**Calculated substitution energy and change in volume per atom of selenium-doped crystals**

Using MACE with MACE-MPA-0, the substitution energy and change in volume per atom were calculated for each of 14 selenium-doped crystals, and the table records the results.

```
crystal  crystal structure                                                               defect  substitution energy (eV)  change in volume (%)
TiO2                  Pnma                                           Se-doped, cell of 24 atoms                     4.647                 8.547
AlGa4N5                I-4                                           Se-doped, cell of 30 atoms                     1.975                 4.716
HfN              NiAs type                                           Se-doped, cell of 48 atoms                     4.471                 2.552
InPd5P              P4/mmm                                           Se-doped, cell of 28 atoms                     1.358                 1.635
SiO2                    P1                                           Se-doped, cell of 60 atoms                     4.662                 1.482
GaInP2                  Cm                                           Se-doped, cell of 36 atoms                     0.015                 1.038
ZrOsP                P-62m                                           Se-doped, cell of 27 atoms                     1.790                 1.016
Si2N2O              Cmc2_1                                           Se-doped, cell of 60 atoms                     5.386                 0.874
SrS              rock salt                                           Se-doped, cell of 54 atoms                     0.215                 0.461
GaInAs2              P-4m2                                           Se-doped, cell of 32 atoms                    -0.175                 0.271
HfMoAs2               Imm2                                           Se-doped, cell of 36 atoms                     0.245                 0.206
AlInAs2              P-4m2                                           Se-doped, cell of 32 atoms                    -0.256                -0.230
GaInSb2                 Cm  Se-doped, +2% biaxial strain in the (11-20) plane, cell of 36 atoms                    -0.703                -0.391
In2SbAs                R3m                                           Se-doped, cell of 28 atoms                    -0.658                -0.807
```

As a rule, though not without exceptions, the crystals with the higher substitution energy were also those with the larger change in volume per atom. For Se-doped Si2N2O compared with Se-doped AlGa4N5, the tendency was reversed. The substitution energy was 5.386 eV against 1.975 eV, while the change in volume per atom was 0.874 % against 4.716 %, so Se-doped Si2N2O had the higher substitution energy and still the smaller change in volume per atom. The comparison of Se-doped SiO2 and Se-doped HfN gave a further exception. For Se-doped SiO2 the substitution energy came out higher, at 4.662 eV against 4.471 eV, and the change in volume per atom came out smaller, at 1.482 % against 2.552 %. The defect energies were computed for neutral defects, with atoms exchanged with the pure elements.